This table gives change in volume per atom and distance to the site's neighbours for 8 tellurium-doped crystals. None of these values are measured. They come from r2SCAN+rVV10 calculations carried out in VASP.

```
crystal,crystal structure,defect,change in volume (%),mean distance to neighbours (Å)
InBr,Cmcm,"Te-doped, cell of 24 atoms",-2.610,3.080
Sn3SeS5,P3m1,"Te-doped, cell of 36 atoms",2.157,2.854
NbW2SnS8,P-6m2,"Te-doped, cell of 36 atoms",2.163,2.791
ZrSe2,CdI2 type,"Te-doped, cell of 27 atoms",1.152,2.764
MoPI,P6_3mc,"Te-doped, cell of 24 atoms",-0.113,2.732
NbMo3Se8,Pmm2,"Te-doped, cell of 24 atoms",1.580,2.711
IrRuBr6,P-31m,"Te-doped, cell of 24 atoms",0.224,2.535
RuBr3,P6_3/mcm,"Te-doped, cell of 24 atoms",-0.137,2.509
```

The change in volume per atom is largest for Te-doped NbW2SnS8 (2.163 %) and smallest for Te-doped InBr (−2.610 %). We see no clear trend connecting the change in volume per atom to the distance to the site's neighbours here.